The densities of states near the Fermi level of 21 crystals that contain germanium were calculated with PBEsol in FLEUR and are gathered in the table that follows. All structures were first relaxed with r2SCAN, and the properties were then calculated on those geometries. The column of mean atomic masses is derived from the formulas and is independent of the calculations.

| crystal | structure | mean atomic mass (u) | DOS within 0.2 eV of the Fermi level (states/eV per atom) |
|---|---|---|---|
| GeSn | zinc blende | 96 | 0.05 |
| Ge5Sn | P3m1 | 80 | 0.05 |
| Si7Ge | R3 | 34 | 0.12 |
| YAgGe | P-62m | 90 | 0.15 |
| NiPd5Ge3 | Amm2 | 90 | 0.25 |
| NbWSi2Ge2 | C2/m | 80 | 0.26 |
| TiNiSiGe | Pmn2_1 | 52 | 0.32 |
| SrCuAuGe2 | I-4m2 | 99 | 0.32 |
| TaGe | P2_13 | 127 | 0.32 |
| Pd2Ru3Si3Ge2 | Cmmm | 75 | 0.33 |
| NiGe | Pnma | 66 | 0.33 |
| Ni2PdPtSiGe3 | Pm | 83 | 0.34 |
| NiPdGe2 | P2_1/m | 78 | 0.35 |
| HfWSiGe | P2_1/m | 116 | 0.44 |
| LiNi3Cu3Ge | Amm2 | 56 | 0.48 |
| SrGeS3 | cubic perovskite | 51 | 0.48 |
| GeSn3 | I-42d | 107 | 0.52 |
| VGe | P2_13 | 62 | 0.54 |
| MoGe | P2_13 | 84 | 0.75 |
| V3GeN | Cmcm | 48 | 0.77 |
| Ni2Ir2SiGe | P4mm | 100 | 0.86 |

The density of states near the Fermi level and the mean atomic mass show no clear relation in this table. Separating out the 3 crystals that contain tin gives a mean density of states near the Fermi level of 0.21 states/eV per atom for that group and 0.41 states/eV per atom for the remainder.